Mean nearest-neighbour distance, work function, band gap and density of states near the Fermi level of films that contain sodium: calculated values

For 10 films that contain sodium, the mean nearest-neighbour distance, work function, band gap and density of states near the Fermi level were calculated with GPAW at the PBE level. The results are given in the table.

| crystal | crystal structure | film | mean nearest-neighbour distance (Å) | work function (eV) | band gap (eV) | DOS within 0.2 eV of the Fermi level (states/eV per atom) |
|---|---|---|---|---|---|---|
| NaTl(110) | CsCl type | 10.9 Å | 3.36 | 2.935 | 0.00 | 0.550 |
| NaYInAg(110) | P4mm | 7.7 Å | 3.11 | 3.361 | 0.00 | 0.740 |
| NaSrGe4(11-20) | – | 8 Å, Na at the surface | 2.83 | 4.056 | 0.00 | 0.215 |
| NaZnSb(100) | P4/nmm | 11.2 Å | 2.86 | 3.625 | 0.00 | 0.073 |
| Na3Ga2Hg(001) | – | 8 Å, Ga at the surface | 2.95 | 3.249 | 0.00 | 0.805 |
| NaLaGa8(010) | C2/m | 6.6 Å | 2.77 | 3.934 | 0.00 | 0.467 |
| KNaAu2(110) | P4/mmm | 10.7 Å | 3.07 | 2.807 | 0.00 | 0.228 |
| Na2Au3(100) | Immm | 7.1 Å | 2.84 | 4.018 | 0.00 | 0.375 |
| NaSn2As2(11-20) | R-3m | 6.1 Å | 2.74 | 4.374 | 0.00 | 0.889 |
| NaBi(110) | P4/mmm | 12.2 Å | 3.37 | 3.525 | 0.00 | 0.616 |

Of all entries, NaBi(110) has the largest mean nearest-neighbour distance and NaSn2As2(11-20) the smallest, with 3.37 Å and 2.74 Å respectively. The work function and the mean nearest-neighbour distance are found to change in opposite directions in most cases. A departure from this tendency is seen for NaBi(110) and KNaAu2(110). Although the work function of NaBi(110) (3.525 eV) is larger than that of KNaAu2(110) (2.807 eV), its mean nearest-neighbour distance is larger, at 3.37 Å against 3.07 Å.